# Calculated outward shift of the neighbours and maximum shift of a host atom of point defects in crystals that contain lithium

We start from a table of 7 point defects in crystals that contain lithium. For each one it gives the outward shift of the neighbours and maximum shift of a host atom, as calculated with MEAM in LAMMPS 22 Jul 2025.

| crystal | crystal structure | defect | mean outward shift of neighbours (Å) | max. shift of a host atom (Å) |
|---|---|---|---|---|
| LiMg7 | P-6m2 | Mg-on-Li antisite, +0.5% biaxial strain in the (0001) plane, cell of 48 atoms | 0.018 | 0.02 |
| Li11Mg | P-6m2 | Li vacancy (site 3 of 6), cell of 47 atoms | -0.013 | 0.05 |
| Li | R-3m | Li vacancy (site 2 of 2), cell of 47 atoms | -0.020 | 0.03 |
| Li3Mg2 | C2/m | Mg vacancy, cell of 34 atoms | -0.043 | 0.23 |
| LiMg | Amm2 | Mg vacancy, −1.5% biaxial strain in the (10-10) plane, cell of 31 atoms | -0.045 | 0.13 |
| Li7Mg | P-6m2 | Li vacancy (site 3 of 3), cell of 47 atoms | -0.059 | 0.24 |
| Li2Mg | Cmcm | Mg vacancy, cell of 35 atoms | -0.101 | 0.77 |

Crystals with a larger outward shift of the neighbours mostly have a smaller maximum shift of a host atom. Not every pair follows this. Although the Li vacancy in Li11Mg has a larger outward shift of the neighbours than the Li vacancy in Li (-0.013 Å against -0.020 Å), its maximum shift of a host atom is larger (0.05 Å against 0.03 Å). In this set, no crystal has an outward shift of the neighbours above that of the Mg-on-Li antisite in LiMg7 (0.018 Å), and none has one below that of the Mg vacancy in Li2Mg (-0.101 Å).